Calculated values of density of states at the Fermi level, density of states near the Fermi level and surface energy for a set of films that contain silicon

For this table we calculated the density of states at the Fermi level, density of states near the Fermi level and surface energy of 6 films that contain silicon, using PBEsol as implemented in Quantum ESPRESSO.

| crystal | crystal structure | film | DOS at the Fermi level (states/eV per atom) | DOS within 0.2 eV of the Fermi level (states/eV per atom) | surface energy (J/m²) |
|---|---|---|---|---|---|
| BaSi(001) | Cmcm | 10.2 Å | 0.670 | 0.8 | 0.65 |
| NiSi2(111) | fluorite | 6.2 Å | 0.571 | 0.4 | 1.26 |
| PdSi(100) | Pnma | 8.3 Å | 0.332 | 0.4 | 1.81 |
| NiSi(010) | Pmmn | 9.8 Å | 0.362 | 0.4 | 1.91 |
| TiSi(010) | Pnma | 5.4 Å | 0.541 | 0.6 | 2.18 |
| Ni2SiGe(010) | Pmc2_1 | 16.9 Å | 0.460 | 0.4 | 2.25 |

On the whole, density of states at the Fermi level and density of states near the Fermi level rise together here: a higher density of states at the Fermi level usually comes with a higher density of states near the Fermi level. An example that goes the other way: the density of states at the Fermi level of NiSi2(111) (0.571 states/eV per atom) is higher than that of TiSi(010) (0.541 states/eV per atom), and still NiSi2(111) has a lower density of states near the Fermi level, 0.4 states/eV per atom compared with 0.6 states/eV per atom. At the upper end of the density of states at the Fermi level range is BaSi(001), with 0.670 states/eV per atom. At the lower end is PdSi(100), with 0.332 states/eV per atom.